## Bulk modulus and transverse speed of sound in crystals that contain aluminium

This table holds bulk modulus and transverse speed of sound of 11 crystals that contain aluminium. Each value is a PET-OMat-S+D3(BJ) result from UPET.

\begin{tabular}{lrrr}
\hline
crystal & structure & bulk modulus (GPa) & transverse speed of sound (km/s) \\
\hline
ScAlGaN3 & P3m1 & 230 & 5.149 \\
Sc3AlIn2N6 & P2/m & 194 & 4.771 \\
Al3GaIn2N6 & Cm & 167 & 4.122 \\
Al2GaIn2N5 & Cm & 160 & 3.960 \\
Al2AsP & R3m & 81 & 3.712 \\
Al2GaIn3P6 & P3m1 & 74 & 3.067 \\
Al4GaAs5 & Imm2 & 72 & 3.144 \\
AlInAsP & P3m1 & 67 & 2.733 \\
AlGa4In2Sb7 & Imm2 & 48 & 2.173 \\
AlIn3Sb3As & R3m & 48 & 2.027 \\
AlGaIn2Sb4 & P-4m2 & 45 & 2.003 \\
\hline
\end{tabular}

As a rule, where the transverse speed of sound is higher, the bulk modulus is higher too. Against the trend, Al4GaAs5 has a higher transverse speed of sound than Al2GaIn3P6, 3.144 km/s against 3.067 km/s, and a bulk modulus that is lower, 72 GPa against 74 GPa. Mean bulk modulus: 188 GPa for the 4 crystals that contain nitrogen, 62 GPa for the others.